## Ionisation energy, band gap and electron affinity of films that contain gallium

Here are 11 films that contain gallium together with their ionisation energy, band gap and electron affinity. These values are calculated, not measured: the method is r2SCAN, and the program is VASP. A relaxation with PBE provided the crystal structures for these calculations.

| crystal | crystal structure | film | ionisation energy (eV) | band gap (eV) | electron affinity (eV) |
|---|---|---|---|---|---|
| GaIn2Sb3(100) | I-4m2 | 9.2 Å | 4.76 | 0.705 | 4.1 |
| AlGa2In2P5(11-20) | R3m | 8.0 Å | 5.65 | 1.675 | 4.0 |
| Ga5As2P3(100) | I-4m2 | 7.9 Å | 5.40 | 1.400 | 4.0 |
| GaAlP2(11-20) | R3m | 7.8 Å | 5.85 | 1.653 | 4.2 |
| Li2AlGaO4(010) | C2/m | 7.2 Å | 6.12 | 3.076 | 3.0 |
| GaIn5As6(010) | Cm | 19.4 Å | 5.05 | 0.547 | 4.5 |
| AlGa2As3(11-20) | P3m1 | 6.1 Å | 5.38 | 0.585 | 4.8 |
| AlGa2SbAs2(100) | I-4m2 | 8.4 Å | 5.02 | 1.056 | 4.0 |
| Sc3Al2GaN6(11-20) | – | 9 Å, Ga at the surface | 4.03 | 1.241 | 2.8 |
| Al4GaP5(100) | I-4m2 | 7.8 Å | 5.96 | 1.701 | 4.3 |
| LiGaO2(110) | P4/mmm | 4.2 Å | 6.13 | 1.801 | 4.3 |

Comparing the columns, crystals with a higher ionisation energy mostly have a larger band gap as well. A departure from this is found for GaIn5As6(010) and Sc3Al2GaN6(11-20). Although the ionisation energy of GaIn5As6(010) is higher (5.05 eV versus 4.03 eV), its band gap is smaller (0.547 eV versus 1.241 eV). Here is one more exception to the tendency. Compare AlGa2As3(11-20) (ionisation energy: 5.38 eV, band gap: 0.585 eV) with AlGa2SbAs2(100) (ionisation energy: 5.02 eV, band gap: 1.056 eV). Of the two, AlGa2As3(11-20) has the higher ionisation energy, but its band gap is smaller. The ionisation energy alone does not settle the band gap. For Li2AlGaO4(010) and LiGaO2(110), the ionisation energy is 6.12 eV and 6.13 eV, nearly equal, but the band gap is 3.076 eV and 1.801 eV.